## Change in volume per atom, distance to the site's neighbours and maximum gap near the Fermi level of sulfur-doped crystals that contain nitrogen

Change in volume per atom, distance to the site's neighbours and maximum gap near the Fermi level were calculated for 13 sulfur-doped crystals that contain nitrogen with PBE in Quantum ESPRESSO 7.5 and are collected below.

```
crystal,crystal structure,defect,change in volume (%),mean distance to neighbours (Å),max. gap near the Fermi level (eV)
CsLaNF,R3m,"S-doped, cell of 28 atoms",4.207,2.892,1.6
Sc2InN3,P-3m1,"S-doped, cell of 24 atoms",4.485,2.481,0.9
Sc3InN4,Fmmm,"S-doped, cell of 32 atoms",3.241,2.472,0.8
Hf3Ge3N8,R3,"S-doped, cell of 28 atoms",5.069,2.431,1.3
Ga5InN6,R3,"S-doped, cell of 24 atoms",6.575,2.392,1.0
AlGa2In3N6,Cm,"S-doped, cell of 36 atoms",3.735,2.372,0.5
GaN,zinc blende,"S-doped, cell of 32 atoms",4.781,2.315,1.3
AlN,P6_3/mmc,"S-doped, cell of 32 atoms",5.335,2.297,1.9
SiGeN2O,Cm,"S-doped, cell of 30 atoms",2.526,2.278,2.4
Si2N2O,Cmc2_1,"S-doped, cell of 30 atoms",2.763,2.237,2.7
Si3Ge3N8,Pm,"S-doped, cell of 28 atoms",6.134,2.187,2.1
Si3N4,P6_3/m,"S-doped, cell of 42 atoms",3.020,2.158,3.4
BN,I-4m2,"S-doped, −2% biaxial strain in the (001) plane, cell of 32 atoms",2.827,1.787,3.4
```

The largest distance to the site's neighbours belongs to S-doped CsLaNF (2.892 Å) and the smallest to S-doped BN (1.787 Å). In most rows a larger distance to the site's neighbours goes with a smaller maximum gap near the Fermi level. S-doped CsLaNF and S-doped AlGa2In3N6 go against the trend. Distance to the site's neighbours: 2.892 Å and 2.372 Å. Maximum gap near the Fermi level: 1.6 eV and 0.5 eV, so the maximum gap near the Fermi level of S-doped CsLaNF is larger.